**Elemental crystals and their density and volume per atom**

Below you'll find 10 elemental crystals with their density and volume per atom. These are calculated values. The method was BLYP+D3(BJ), run in VASP 6.6.1.

```json
[
  {"crystal": "Au (bcc)", "density (g/cm³)": 18.4, "volume per atom (Å³)": 17.8},
  {"crystal": "Ta (hcp)", "density (g/cm³)": 16.7, "volume per atom (Å³)": 18.0},
  {"crystal": "Pb (fcc)", "density (g/cm³)": 11.2, "volume per atom (Å³)": 30.8},
  {"crystal": "Ni (fcc)", "density (g/cm³)": 9.3, "volume per atom (Å³)": 10.5},
  {"crystal": "Nb (fcc)", "density (g/cm³)": 8.7, "volume per atom (Å³)": 17.7},
  {"crystal": "Sb (bcc)", "density (g/cm³)": 7.5, "volume per atom (Å³)": 27.0},
  {"crystal": "As (R-3m)", "density (g/cm³)": 5.8, "volume per atom (Å³)": 21.6},
  {"crystal": "Se (P3_121)", "density (g/cm³)": 5.3, "volume per atom (Å³)": 24.8},
  {"crystal": "Ba (P4/mmm)", "density (g/cm³)": 4.0, "volume per atom (Å³)": 57.0},
  {"crystal": "Si (I4_1/amd)", "density (g/cm³)": 3.1, "volume per atom (Å³)": 15.0}
]
```

Density and volume per atom don't seem to be related here in any clear way. The density of a crystal is its mean atomic mass divided by its volume per atom. With u and Å³ as units, the ratio times 1.6605 is in g/cm³. The volume per atom ranges from 10.5 Å³ for Ni to 57.0 Å³ for Ba.